## Calculated mean nearest-neighbour distance and layer spacing of sheets that contain tin

For 6 sheets that contain tin, the mean nearest-neighbour distance and layer spacing given below were calculated with PBEsol+D3, using SIESTA.

| crystal | form | mean nearest-neighbour distance (Å) | layer spacing (Å) |
|---|---|---|---|
| BaSnF4 | 2 layers | 2.335 | 10.45 |
| ZnSnSe2 | 3 layers | 2.562 | 7.61 |
| Sn4Te3SeS4 | 2 layers | 2.716 | 5.99 |
| SnSe2 | 2 layers | 2.739 | 5.88 |
| SnS2 | 4 layers | 2.589 | 5.64 |
| MgSn3O4 | 2 layers | 2.118 | 4.55 |

In this table the mean nearest-neighbour distance and the layer spacing show no clear relation.